### Computed minimum optical phonon frequency, shear modulus and Debye temperature of crystals that contain antimony

For 9 crystals that contain antimony, the table gives the minimum optical phonon frequency, shear modulus and Debye temperature that VASP yields at the PBEsol level.

```json
[
  {"crystal": "Na6BiSb (P-6m2)", "min. optical phonon at Γ (cm⁻¹)": 39.3, "shear modulus (GPa)": 11.97, "elastic Debye temperature (K)": 203},
  {"crystal": "CsHgSb (P6_3/mmc)", "min. optical phonon at Γ (cm⁻¹)": 25.9, "shear modulus (GPa)": 12.65, "elastic Debye temperature (K)": 137},
  {"crystal": "BiSbTe2S (Pm)", "min. optical phonon at Γ (cm⁻¹)": 36.6, "shear modulus (GPa)": 17.60, "elastic Debye temperature (K)": 171},
  {"crystal": "Ga2InSb3 (C222)", "min. optical phonon at Γ (cm⁻¹)": 41.7, "shear modulus (GPa)": 25.58, "elastic Debye temperature (K)": 226},
  {"crystal": "AlGaSbAs (Cm)", "min. optical phonon at Γ (cm⁻¹)": 49.6, "shear modulus (GPa)": 33.07, "elastic Debye temperature (K)": 297},
  {"crystal": "LaAgSb2 (P4/nmm)", "min. optical phonon at Γ (cm⁻¹)": 54.3, "shear modulus (GPa)": 35.66, "elastic Debye temperature (K)": 238},
  {"crystal": "Al3BSb2As2 (Amm2)", "min. optical phonon at Γ (cm⁻¹)": 39.9, "shear modulus (GPa)": 37.50, "elastic Debye temperature (K)": 341},
  {"crystal": "MgPtSb (half-Heusler)", "min. optical phonon at Γ (cm⁻¹)": 136.5, "shear modulus (GPa)": 37.99, "elastic Debye temperature (K)": 248},
  {"crystal": "TbNiSb (half-Heusler)", "min. optical phonon at Γ (cm⁻¹)": 162.7, "shear modulus (GPa)": 57.46, "elastic Debye temperature (K)": 303}
]
```

Of all entries, TbNiSb has the highest minimum optical phonon frequency, at 162.7 cm⁻¹, and CsHgSb has the lowest, at 25.9 cm⁻¹. Crystals with a higher shear modulus mostly have a higher minimum optical phonon frequency as well. An exception is Al3BSb2As2, whose shear modulus of 37.50 GPa is higher than that of AlGaSbAs (33.07 GPa), while its minimum optical phonon frequency, 39.9 cm⁻¹, is lower than that of AlGaSbAs, 49.6 cm⁻¹. A shear modulus of 37.50 GPa for Al3BSb2As2 and 37.99 GPa for MgPtSb puts the two close together, but the minimum optical phonon frequency sets them apart: 39.9 cm⁻¹ against 136.5 cm⁻¹.